Effective hole mass and band gap of crystals that contain arsenic

Calculated effective hole mass and band gap are given for 7 crystals that contain arsenic. The calculations were done with LDA in GPAW 26.7.0. Before these calculations, the structures had been relaxed with PBEsol. The mean atomic mass is fixed by the formula. It is not obtained from the calculations. With LDA, band gaps usually come out smaller than measured values.

| crystal | structure | hole mass (mₑ) | mean atomic mass (u) | band gap (eV) |
|---|---|---|---|---|
| LiHgAs3O6 | R3 | 1.5 | 48.0 | 2.00 |
| Al4SbAs2P | Pmm2 | 0.4 | 51.3 | 0.62 |
| Al4As3P | Pc | 0.3 | 45.5 | 1.32 |
| Al7Ga2As6P3 | Cm | 0.2 | 48.4 | 1.30 |
| Al2Ga2AsP3 | Amm2 | 0.2 | 45.2 | 1.28 |
| Ga3As2P | Pmm2 | 0.1 | 65.0 | 0.73 |
| Ga3AlAs4 | P3m1 | 0.1 | 67.0 | 0.55 |

Of all entries, the band gap of LiHgAs3O6 is largest (2.00 eV). That of Ga3AlAs4 is smallest (0.55 eV). When the crystals are compared, a higher mean atomic mass is usually matched by a smaller band gap. LiHgAs3O6 is an exception. Its mean atomic mass is higher than that of Al2Ga2AsP3 (48.0 u against 45.2 u). Yet its band gap, 2.00 eV, is larger than that of Al2Ga2AsP3, 1.28 eV.